Exercise: mean nearest-neighbour distance, Poisson's ratio and Young's modulus for crystals of space group Cm

The table holds calculated mean nearest-neighbour distance, Poisson's ratio and Young's modulus for 10 crystals of space group Cm. The method was PET-OMat-S+D3(BJ), and the program was UPET.

| crystal | mean nearest-neighbour distance (Å) | Poisson's ratio | Young's modulus (GPa) |
|---|---|---|---|
| Al2Ga2InN5 | 1.9274 | 0.2612 | 247.34 |
| Al5As4P | 2.4178 | 0.2734 | 102.53 |
| Al3B2SbAs4 | 2.2683 | 0.3071 | 92.01 |
| ZnBeCdHgS4 | 2.2913 | 0.3487 | 60.62 |
| GaIn4Sb3As2 | 2.6364 | 0.2953 | 58.14 |
| Sc4Te3S3 | 2.6679 | 0.2516 | 57.03 |
| Sn3SeS5 | 2.5917 | 0.2629 | 49.73 |
| Bi5SbTe8Se | 3.0642 | 0.3023 | 46.48 |
| BiSb5Te6Se3 | 2.9828 | 0.2531 | 39.64 |
| AlGaIn4Se3S3 | 2.5412 | 0.2675 | 39.28 |

Bi5SbTe8Se has the largest mean nearest-neighbour distance in the table, 3.0642 Å. The smallest mean nearest-neighbour distance belongs to Al2Ga2InN5, with 1.9274 Å. As a rule, the mean nearest-neighbour distance is smaller in the crystals whose Young's modulus is higher. The rule is not strict. Compare Sc4Te3S3 and AlGaIn4Se3S3. The Young's modulus is higher for Sc4Te3S3, 57.03 GPa against 39.28 GPa. Still, the mean nearest-neighbour distance of Sc4Te3S3 is larger, 2.6679 Å against 2.5412 Å.